With BLYP+D3(BJ) in VASP 6.6.1, the density and volume per atom were calculated for 10 crystals that contain nitrogen. The results are listed in the table. The column of mean atomic mass comes from the formula, not from the calculations.

| crystal | structure | mean atomic mass (u) | density (g/cm³) | volume per atom (Å³) |
|---|---|---|---|---|
| GaN | WC type | 42 | 6.8 | 10.2 |
| TaN | WC type | 97 | 15.0 | 10.8 |
| YN | zinc blende | 51 | 4.7 | 18.0 |
| AlN | rock salt | 20 | 4.2 | 8.1 |
| HfN | zinc blende | 96 | 10.9 | 14.6 |
| Si3N4 | P-43m | 20 | 3.4 | 9.8 |
| BN | Fmm2 | 12 | 2.4 | 8.7 |
| TiNF | Pmmn | 27 | 4.0 | 11.1 |
| Ta3N | P-3m1 | 139 | 15.9 | 14.6 |
| TaN | P-62m | 97 | 14.2 | 11.4 |

The density ranges from 2.4 g/cm³ for BN to 15.9 g/cm³ for Ta3N. A tendency is seen between mean atomic mass and density. Where the mean atomic mass is higher, the density is mostly higher too.

One exception is YN compared with GaN: YN has the higher mean atomic mass of the two (51 u against 42 u), yet its density is lower (4.7 g/cm³ against 6.8 g/cm³). In YN, the atoms are heavier on average than in GaN. They also take up more room, with 18.0 Å³ per atom against 10.2 Å³. Because density is mean atomic mass divided by volume per atom, this larger volume makes YN the less dense of the two.